# Calculated mean nearest-neighbour distance and density of crystals that contain sulfur

For 19 crystals that contain sulfur, we calculated the mean nearest-neighbour distance and density using SevenNet-0+D3(BJ) as implemented in SevenNet 0.13.0, and the results are collected here. We list the mean atomic mass for reference. It follows from the formula.

| crystal | structure | mean nearest-neighbour distance (Å) | density (g/cm³) | mean atomic mass (u) |
|---|---|---|---|---|
| ZrHf2Se4S2 | Cm | 2.593 | 6.580 | 92.0 |
| ZrSi3S8 | C2/m | 2.340 | 3.051 | 36.0 |
| CdS | wurtzite | 2.542 | 4.739 | 72.2 |
| ZrSnSe3S | Cm | 2.649 | 5.500 | 79.8 |
| NbS2Cl2 | C2/m | 2.337 | 3.796 | 45.6 |
| Cu2S | Pn-3m | 2.106 | 4.595 | 53.1 |
| Zn3CdSe2S2 | P3m1 | 2.410 | 4.914 | 66.3 |
| InSbTe2S | R3m | 2.858 | 6.253 | 104.8 |
| Sn3Se4S2 | C2/m | 2.652 | 5.643 | 81.8 |
| WS2 | P6_3/mmc | 2.410 | 7.905 | 82.7 |
| AlGaS3 | Cm | 2.295 | 3.413 | 38.6 |
| PtSn2S6 | C2/m | 2.469 | 5.582 | 69.4 |
| Mo2Te2SeS | P3m1 | 2.591 | 7.191 | 93.0 |
| Zn3CdSe2S2 | Cmm2 | 2.403 | 4.910 | 66.3 |
| Cd2HgSeS2 | Imm2 | 2.569 | 5.905 | 94.8 |
| Mo4Se5S3 | Cm | 2.453 | 6.323 | 72.9 |
| In4SeS5 | C2 | 2.561 | 5.100 | 69.9 |
| Mg4TeSeS2 | P3m1 | 2.503 | 2.985 | 46.0 |
| ZrTiSe2S2 | P3m1 | 2.533 | 4.772 | 60.2 |

- As a general tendency, the mean atomic mass is higher in crystals whose mean nearest-neighbour distance is larger.
- An exception appears for In4SeS5 and WS2, where In4SeS5 has the larger mean nearest-neighbour distance (2.561 Å against 2.410 Å) but a lower mean atomic mass (69.9 u against 82.7 u).
- Among these crystals, InSbTe2S has the largest mean nearest-neighbour distance (2.858 Å) and Cu2S the smallest (2.106 Å).